# Overview of minimum direct gap and electron affinity in films with (100) faces that contain sulfur

This table collects calculated minimum direct gap and electron affinity for 6 films with (100) faces that contain sulfur, obtained with HSEsol in VASP. These calculations start from structures relaxed with another method, PBE.

```
crystal,crystal structure,film,minimum direct gap (eV),electron affinity (eV)
SnPb4SeS4(100),I4mm,4.3 Å,2.32,3.07
ZnCd2S3(100),I-4m2,8.1 Å,2.72,3.96
In2TeS(100),Pmn2_1,4.3 Å,1.92,4.29
CuBiSCl2(100),Cmcm,8.0 Å,1.98,4.39
AuPS4(100),I-4,6.6 Å,2.15,5.06
PdPtS2(100),P2/m,9.2 Å,1.22,5.13
```

- Most crystals with a larger minimum direct gap show a smaller electron affinity, although the pattern is not strict.
- The tendency does not hold for AuPS4(100) and In2TeS(100). With 2.15 eV against 1.92 eV, AuPS4(100) leads in minimum direct gap, while its electron affinity of 5.06 eV is larger than the 4.29 eV of In2TeS(100).
- The largest electron affinity in the table belongs to PdPtS2(100) (5.13 eV), the smallest to SnPb4SeS4(100) (3.07 eV).